Here are the net spin moment per atom and band gap of 8 crystals that contain copper, as obtained from r2SCAN+D3(BJ)-ATM calculations with the unnamed code.

```
crystal,structure,net moment per atom (μB),band gap (eV)
CuH12C4N20Cl2,P4nc,0.03,1.436
GaCuO2,P3m1,0.04,0.000
CuH12C4N20F2,P4nc,0.03,1.650
In2CuSnO6,P-6m2,0.12,0.000
CuH12C4Br2N20,P4nc,0.03,1.248
CdCu3SiSnO8,R3m,0.21,0.964
CuH12C4I2N20,P4nc,0.03,1.111
CdCu3O4,P3m1,0.36,0.000
```

The mean net spin moment per atom is 0.18 μB among the 4 crystals that contain oxygen and 0.03 μB among the others. There is a tendency for the net spin moment per atom to be smaller where the band gap is larger. Compare CdCu3SiSnO8 with GaCuO2: at 0.964 eV against 0.000 eV, the band gap of CdCu3SiSnO8 is larger, while its net spin moment per atom of 0.21 μB is larger than the 0.04 μB of GaCuO2.

Not all of these crystals are necessarily possible to make, and calculations like these cannot decide that. Some exist only on paper.